This table holds calculated values, not measured ones: the volume per atom and density of states near the Fermi level of 8 crystals of space group Pm, obtained with PBE in Quantum ESPRESSO.

```json
[
  {"crystal": "Zr3HfSi2Ge2", "volume per atom (Å³)": 18.21, "DOS within 0.2 eV of the Fermi level (states/eV per atom)": 0.231},
  {"crystal": "PdPt3Ge4", "volume per atom (Å³)": 16.75, "DOS within 0.2 eV of the Fermi level (states/eV per atom)": 0.272},
  {"crystal": "PdPtSiGe", "volume per atom (Å³)": 15.98, "DOS within 0.2 eV of the Fermi level (states/eV per atom)": 0.262},
  {"crystal": "Pt5RuSiGe2", "volume per atom (Å³)": 15.46, "DOS within 0.2 eV of the Fermi level (states/eV per atom)": 0.540},
  {"crystal": "Pd3IrSi4", "volume per atom (Å³)": 14.90, "DOS within 0.2 eV of the Fermi level (states/eV per atom)": 0.241},
  {"crystal": "Ni2Pd4SiGe2", "volume per atom (Å³)": 14.27, "DOS within 0.2 eV of the Fermi level (states/eV per atom)": 0.252},
  {"crystal": "Ni4SiGe3", "volume per atom (Å³)": 13.34, "DOS within 0.2 eV of the Fermi level (states/eV per atom)": 0.317},
  {"crystal": "Ni3RuSi3Ge", "volume per atom (Å³)": 12.97, "DOS within 0.2 eV of the Fermi level (states/eV per atom)": 0.260}
]
```

The volume per atom ranges from 12.97 Å³ for Ni3RuSi3Ge to 18.21 Å³ for Zr3HfSi2Ge2. The density of states near the Fermi level and the volume per atom do not appear to be related in any clear way here.